### Results for point defects in crystals that contain germanium: distance to the site's neighbours and change in volume per atom

The table lists distance to the site's neighbours and change in volume per atom for 6 point defects in crystals that contain germanium, calculated with PBE in GPAW.

```
crystal   crystal structure                      defect  mean distance to neighbours (Å)  change in volume (%)
SiGeSnN4                 Cm  Bi-doped, cell of 28 atoms                           2.2386                 2.618
Ge3N4                 I-43d                     12.5% C                           1.9217                 2.096
Si5Ge3                   Cm                    8.33% Al                           2.4569                 0.340
CoGe                  P2_13  Fe-doped, cell of 32 atoms                           2.6600                 0.298
CaAl2Ge2              P-3m1  Ga-doped, cell of 30 atoms                           2.6023                 0.181
Ge2TeS                   Pm                      25% Sb                           2.9143                -3.548
```

Crystals with a larger distance to the site's neighbours mostly have a smaller change in volume per atom. Bi-doped SiGeSnN4 and Ge3N4 with 12.5% C go against this. The distance to the site's neighbours is 2.2386 Å for Bi-doped SiGeSnN4 and 1.9217 Å for Ge3N4 with 12.5% C, while the change in volume per atom is 2.618 % for Bi-doped SiGeSnN4 and 2.096 % for Ge3N4 with 12.5% C, so Bi-doped SiGeSnN4 has the larger change in volume per atom despite its larger distance to the site's neighbours. For the distance to the site's neighbours, the two ends of the table are Ge3N4 with 12.5% C at 1.9217 Å and Ge2TeS with 25% Sb at 2.9143 Å.